I calculated the formation energy, volume per atom and net spin moment per atom of 7 crystals of space group P1 with PBE+U in VASP, and the results are in the table below. The mean atomic mass in the table is not a result of the calculations. It follows directly from the formula.

| crystal | formation energy (eV/atom) | mean atomic mass (u) | volume per atom (Å³) | net moment per atom (μB) |
|---|---|---|---|---|
| CsRb2V3O6 | -2.12 | 46.1 | 19.2 | 0.000 |
| LiTi2Fe6O13 | -2.18 | 29.4 | 11.6 | 0.864 |
| Zn7Fe2CoO10 | -1.65 | 39.4 | 12.6 | 0.150 |
| Ba2LaCo3O7 | -2.33 | 54.0 | 14.3 | 0.615 |
| K2Cr2Ge2O7 | -1.98 | 33.8 | 17.5 | 0.000 |
| BaYFe4O7 | -2.26 | 43.2 | 14.4 | 0.077 |
| KV8O13 | -2.47 | 29.8 | 11.7 | 0.045 |

The volume per atom and the net spin moment per atom mostly move in opposite directions here: when the volume per atom is larger, the net spin moment per atom tends to be smaller. Ba2LaCo3O7 and KV8O13 go against this. The volume per atom of Ba2LaCo3O7 is larger (14.3 Å³ against 11.7 Å³), but its net spin moment per atom is larger than that of KV8O13 (0.615 μB against 0.045 μB). For the 3 crystals that contain iron, the average volume per atom is 12.9 Å³. For all the others it is 15.7 Å³. Of all the crystals here, CsRb2V3O6 has the largest volume per atom (19.2 Å³), while LiTi2Fe6O13 has the smallest (11.6 Å³). The volume per atom is almost the same for Ba2LaCo3O7 and BaYFe4O7, 14.3 Å³ and 14.4 Å³, while the net spin moment per atom differs clearly, 0.615 μB against 0.077 μB.